## Density of states near the Fermi level, net spin moment per atom and degree of spin polarisation near the Fermi level across crystals that contain manganese

The rows hold 14 crystals that contain manganese. Their density of states near the Fermi level, net spin moment per atom and degree of spin polarisation near the Fermi level are calculated values, obtained with LDA in FLEUR. The structures were relaxed beforehand with PBE. Mean atomic masses follow from the formulas. They are not results of the calculations.

```
crystal	structure	mean atomic mass (u)	DOS within 0.2 eV of the Fermi level (states/eV per atom)	net moment per atom (μB)	degree of spin polarisation (%)
YMnAs2	P4/nmm	73.42	0.5	0.4	1.0
MnCrSe2	Imm2	66.22	0.7	1.9	7.7
MnNi2Sb	Heusler	73.52	0.6	1.0	7.8
Mn3CdTe4	P-3m1	98.45	0.8	1.5	13.2
Mn3Pt	Cu3Au type	89.97	1.5	0.3	14.6
MnAs	NiAs type	64.93	0.8	1.3	16.9
MnPd	R-3m	80.68	0.8	2.1	44.0
Mn2ZnCdO4	P4/mmm	43.96	0.2	1.2	49.1
MnGaGe	P4/nmm	65.76	0.7	0.6	51.5
MnGeN2	P3m1	38.90	0.5	0.5	53.3
Mn6GaSn	P-6m2	64.76	1.6	1.0	53.4
Mn2CdNi	P4/mmm	70.24	0.9	1.9	56.0
NbMn2Al	Heusler	57.44	0.9	0.5	83.3
Mn2CoSnO6	R3	38.35	0.5	0.9	87.8
```

No clear link between mean atomic mass and net spin moment per atom appears here. Of the crystals, 3 contain cadmium. Their mean net spin moment per atom is 1.5 μB, against 1.0 μB for the others. MnCrSe2 and MnGaGe have nearly the same mean atomic mass, 66.22 u and 65.76 u. Their net spin moment per atom differs clearly, 1.9 μB against 0.6 μB.